## Films with (0001) faces compared by density of states near the Fermi level and work function

This table holds 7 films with (0001) faces. Each row gives the density of states near the Fermi level and work function, calculated with MS2 in GPAW 26.7.0. We take the structures as relaxed with PBEsol.

```
crystal,crystal structure,film,DOS within 0.2 eV of the Fermi level (states/eV per atom),work function (eV)
Ag(0001),P6_3/mmc,7.1 Å,0.30,4.487
CdPb(0001),–,"12 Å, Cd at the surface",0.48,3.871
Pb(0001),–,"12 Å, Pb at the surface",0.51,3.862
SnPb(0001),–,"12 Å, Sn at the surface",0.54,4.224
Ru(0001),hcp,12.7 Å,0.98,5.065
Ti(0001),hcp,9.2 Å,1.56,4.609
Rh(0001),–,"9 Å, Rh at the surface",2.03,5.300
```

The work function of Rh(0001) is 5.300 eV. This is the largest value here. The smallest value belongs to Pb(0001), at 3.862 eV. The density of states near the Fermi level and the work function tend to rise together. A higher density of states near the Fermi level usually goes with a larger work function. Ag(0001) has a density of states near the Fermi level of 0.30 states/eV per atom and a work function of 4.487 eV. Pb(0001) has a higher density of states near the Fermi level, 0.51 states/eV per atom. Its work function, 3.862 eV, is nonetheless smaller. This pair goes against the trend. The mean work function is 3.986 eV for the 3 crystals that contain lead and 4.865 eV for all others.